For each of 9 crystals of space group I4/mmm, the following table gives the density of states near the Fermi level, elastic constant C12 and elastic constant C44 as calculated with LDA in GPAW.

| crystal | DOS within 0.2 eV of the Fermi level (states/eV per atom) | C12 (GPa) | C44 (GPa) |
|---|---|---|---|
| W2Mo | 0.512 | 210 | 136.2 |
| NbW2 | 0.388 | 185 | 112.9 |
| BaPd2P2 | 0.391 | 85 | 68.3 |
| Au | 0.282 | 181 | 46.3 |
| Sr2Hg | 0.744 | 15 | 14.8 |
| Sn | 0.533 | 51 | 13.7 |
| CuAgSn | 0.310 | 62 | 12.5 |
| In | 0.433 | 46 | 12.3 |
| Ga | 0.372 | 56 | 9.9 |

Crystals with a higher elastic constant C44 tend to have a higher elastic constant C12 as well. One deviation concerns Sr2Hg and Ga, where the elastic constant C44 is higher for Sr2Hg (14.8 GPa, compared with 9.9 GPa for Ga) but the elastic constant C12 of Sr2Hg (15 GPa) is lower than that of Ga (56 GPa). The lowest elastic constant C44 is found for Ga (9.9 GPa), the highest elastic constant C44 for W2Mo (136.2 GPa).